**Table of formation energy and mean nearest-neighbour distance: crystals that contain tantalum**

The table below lists the formation energy and mean nearest-neighbour distance of 14 crystals that contain tantalum, calculated at the BLYP level with VASP. The mean atomic mass column comes from the formula alone and involves no calculation.

```
crystal,structure,formation energy (eV/atom),mean nearest-neighbour distance (Å),mean atomic mass (u)
Ti3TaSi2Ge2,Pmmm,-0.2009,2.64,65.75
Ta5NbC6,P-6,-0.2121,2.18,89.14
TaMo5,P4/mmm,-0.0859,2.79,110.12
TaMo7,P4/mmm,-0.0652,2.79,106.57
HfTa3C4,P4/mmm,-0.7637,2.27,96.17
Ta5NbP6,P-6,-0.3802,2.48,98.62
TiTaSi,P-62m,-0.4495,2.61,85.63
TiTaAl2,P4/mmm,-0.3212,2.86,70.70
Ta2Ru,I4/mmm,-0.2846,2.81,154.32
Zr3TaC4,Cmmm,-0.9490,2.32,62.83
Ta5NbN6,P-6,-1.0977,2.11,90.14
TaAl3,I4/mmm,-0.3227,2.75,65.47
TaNbCN,P4/mmm,-0.6872,2.25,74.97
TiTa2Si2,P4/mbm,-0.4558,2.55,93.19
```

Crystals whose formation energy is higher mostly show a larger mean nearest-neighbour distance as well. Compare Ta5NbC6 with TiTaSi: formation energy −0.2121 eV/atom against −0.4495 eV/atom, mean nearest-neighbour distance 2.18 Å against 2.61 Å. Here the higher formation energy comes with a smaller mean nearest-neighbour distance, contrary to the tendency. Ti3TaSi2Ge2 and TiTaAl2 are a further exception: Ti3TaSi2Ge2 has the higher formation energy (−0.2009 eV/atom against −0.3212 eV/atom), yet its mean nearest-neighbour distance, at 2.64 Å, is smaller than that of TiTaAl2 at 2.86 Å. For mean nearest-neighbour distance, the extremes are TiTaAl2 at 2.86 Å and Ta5NbN6 at 2.11 Å, the former being the largest and the latter the smallest in the table.